## Table of electronic permittivity and effective electron mass for crystals that contain lithium

This entry collects the electronic permittivity and effective electron mass of 9 crystals that contain lithium. The values are results of PBEsol calculations performed with the unnamed plane-wave code.

| crystal | electronic relative permittivity | electron mass (mₑ) |
|---|---|---|
| Li2ClF (P4/mmm) | 2.605 | 0.54 |
| Li3TaO4 (Pmn2_1) | 3.164 | 0.67 |
| K5Li3O4 (P-43m) | 3.285 | 0.44 |
| Na2Li2AgBr2Cl3 (Imm2) | 3.378 | 0.41 |
| Sr2Li2SeSF2 (P4mm) | 4.030 | 0.50 |
| Ca3LiMgB3N6 (R-3m) | 4.609 | 0.39 |
| Li2CdSnS4 (Pmn2_1) | 5.149 | 0.26 |
| Li2In2SeS3 (C2) | 5.383 | 0.26 |
| Li4PH (I4_1/a) | 6.704 | 0.33 |

The electronic permittivity generally decreases as the effective electron mass increases. Where the effective electron mass is larger, the electronic permittivity is for the most part lower. Compare Li4PH and Li2CdSnS4: the effective electron mass is larger for Li4PH (0.33 mₑ against 0.26 mₑ), whereas the electronic permittivity of Li4PH is higher (6.704 against 5.149). This does not follow the tendency. A mean effective electron mass of 0.34 mₑ is found for the 3 crystals that contain sulfur, and one of 0.46 mₑ for all other crystals in the table.